### The mean nearest-neighbour distance and density of crystals of space group R-3m that contain copper

Calculations with r2SCAN+SOC in the unnamed plane-wave code give the mean nearest-neighbour distance and density of the 12 crystals of space group R-3m that contain copper listed in the table below. The mean atomic mass needs no calculation of this kind, since the formula determines it.

<table>
<tr><th>crystal</th><th>mean nearest-neighbour distance (Å)</th><th>density (g/cm³)</th><th>mean atomic mass (u)</th></tr>
<tr><td>CuAuSn</td><td>2.595</td><td>11.0</td><td>126</td></tr>
<tr><td>Ta2Al3Cu</td><td>2.612</td><td>9.4</td><td>84</td></tr>
<tr><td>CuAgSn</td><td>2.602</td><td>8.3</td><td>97</td></tr>
<tr><td>InCu2N</td><td>2.253</td><td>7.9</td><td>64</td></tr>
<tr><td>InCuSn</td><td>2.729</td><td>7.7</td><td>99</td></tr>
<tr><td>InCuTe2</td><td>2.868</td><td>7.2</td><td>108</td></tr>
<tr><td>CuSbTe2</td><td>2.890</td><td>7.1</td><td>110</td></tr>
<tr><td>CuSbSe2</td><td>2.725</td><td>6.7</td><td>86</td></tr>
<tr><td>InCuO2</td><td>1.917</td><td>6.4</td><td>53</td></tr>
<tr><td>GaCuO2</td><td>1.884</td><td>6.3</td><td>41</td></tr>
<tr><td>CuSbS2</td><td>2.619</td><td>5.5</td><td>62</td></tr>
<tr><td>CuScO2</td><td>1.895</td><td>4.6</td><td>35</td></tr>
</table>

The mean nearest-neighbour distance tends to follow the mean atomic mass. Crystals whose mean atomic mass is higher mostly show a larger mean nearest-neighbour distance, though not in every case. Exceptions exist, and CuAuSn and CuSbSe2 provide one. Although CuAuSn has the higher mean atomic mass of the two, 126 u against 86 u, its mean nearest-neighbour distance of 2.595 Å is smaller than that of CuSbSe2, 2.725 Å. The mean nearest-neighbour distance spans a range from 1.884 Å for GaCuO2 up to 2.890 Å for CuSbTe2. Along the series CuSbS2 2.619 Å, CuSbSe2 2.725 Å, CuSbTe2 2.890 Å, in which a single element moves down its group, the mean nearest-neighbour distance goes up with every step.